**Change in volume per atom, maximum gap near the Fermi level and distance to the site's neighbours of antimony-doped crystals**

I ran 14 antimony-doped crystals through GPAW at the PBEsol level. The table gives their change in volume per atom, maximum gap near the Fermi level and distance to the site's neighbours.

```
crystal     crystal structure                                                              defect  change in volume (%)  max. gap near the Fermi level (eV)  mean distance to neighbours (Å)
Li2HfPbSe4               Pmm2                                          Sb-doped, cell of 32 atoms                −1.844                               0.465                            2.720
CaH2                     Pnma                                          Sb-doped, cell of 24 atoms                −1.315                               1.054                            2.477
PbTe                rock salt                                          Sb-doped, cell of 32 atoms                −0.989                               0.388                            3.135
Na3BiSe4                I-43m                                          Sb-doped, cell of 32 atoms                −0.083                               1.116                            2.500
Si                    diamond                                          Sb-doped, cell of 54 atoms                 0.809                               0.466                            2.555
Cd4Te3Se                  R3m                                          Sb-doped, cell of 32 atoms                 0.915                               0.372                            2.744
NaSn2BiO6                  R3                                          Sb-doped, cell of 30 atoms                 1.618                               1.437                            2.065
Si3Ge5                   P3m1                                          Sb-doped, cell of 32 atoms                 1.797                               0.225                            2.617
Si3Ge7                    R3m                                          Sb-doped, cell of 30 atoms                 1.869                               0.242                            2.628
MgCdTe2                   R3m  Sb-doped, −2% biaxial strain in the (0001) plane, cell of 28 atoms                 2.001                               1.209                            2.985
Si4Ge5Sn                   Cm                                          Sb-doped, cell of 30 atoms                 2.365                               0.279                            2.649
Zn2TeSe                   R3m                                          Sb-doped, cell of 28 atoms                 2.470                               0.548                            2.907
TiSnO4                  F-43m                                          Sb-doped, cell of 24 atoms                 2.987                               2.151                            1.908
SiGe3O8                  Cmmm                                          Sb-doped, cell of 24 atoms                 5.463                               1.238                            2.031
```

- Of all these crystals, Sb-doped SiGe3O8 has the largest change in volume per atom and Sb-doped Li2HfPbSe4 the smallest. The values are 5.463 % and −1.844 %.
- I see no clear link between change in volume per atom and maximum gap near the Fermi level in this table.
- I split the table. The 3 crystals that contain oxygen average 3.356 % in change in volume per atom. The remaining ones average 0.727 %.